The values in the following table are the effective electron mass and lattice parameter a of 6 crystals with the spinel structure. I obtained them from LDA calculations carried out in CP2K. Of the quantities listed, only the mean atomic mass is not a calculated value, because it is given by the formula.

\begin{tabular}{lrrr}
\hline
crystal & electron mass (mₑ) & mean atomic mass (u) & a (Å) \\
\hline
In2CdS4 & 0.1 & 67.18 & 10.79 \\
Sc2CdS4 & 0.2 & 47.22 & 10.59 \\
Ga2CdS4 & 0.1 & 54.30 & 10.30 \\
Al2CdS4 & 0.5 & 42.09 & 10.19 \\
CaIn2O4 & 0.3 & 47.67 & 9.23 \\
CdAl2O4 & 0.3 & 32.91 & 8.32 \\
\hline
\end{tabular}

On the whole, the mean atomic mass is lower where the effective electron mass is larger. Al2CdS4 has a larger effective electron mass than CdAl2O4 (0.5 mₑ against 0.3 mₑ), yet its mean atomic mass is higher: 42.09 u against 32.91 u.